The table below lists the band gap and mean nearest-neighbour distance of 10 single layers, all of which I calculated with PBE in VASP 6.6.1.

```json
[
  {"crystal": "HfNbS4", "band gap (eV)": 0.000, "mean nearest-neighbour distance (Å)": 2.502},
  {"crystal": "TaMoTe4", "band gap (eV)": 0.000, "mean nearest-neighbour distance (Å)": 2.759},
  {"crystal": "ScAlTe2S", "band gap (eV)": 0.000, "mean nearest-neighbour distance (Å)": 2.688},
  {"crystal": "GaSnBiTe4", "band gap (eV)": 0.000, "mean nearest-neighbour distance (Å)": 3.016},
  {"crystal": "Ti2WSn2Se10", "band gap (eV)": 0.000, "mean nearest-neighbour distance (Å)": 2.579},
  {"crystal": "ZnSnPCl", "band gap (eV)": 0.486, "mean nearest-neighbour distance (Å)": 2.595},
  {"crystal": "Bi3SbTe3Se3", "band gap (eV)": 0.511, "mean nearest-neighbour distance (Å)": 2.935},
  {"crystal": "SnBiSbSe4", "band gap (eV)": 0.540, "mean nearest-neighbour distance (Å)": 2.914},
  {"crystal": "WO2", "band gap (eV)": 1.371, "mean nearest-neighbour distance (Å)": 2.057},
  {"crystal": "YInTe2Cl2", "band gap (eV)": 1.870, "mean nearest-neighbour distance (Å)": 2.683}
]
```

I found that ScAlTe2S and YInTe2Cl2 are very close in mean nearest-neighbour distance, with 2.688 Å and 2.683 Å, while the band gap is 0.000 eV for the first and 1.870 eV for the second. I also checked whether the band gap depends on the mean nearest-neighbour distance, but the values in the table show no clear link.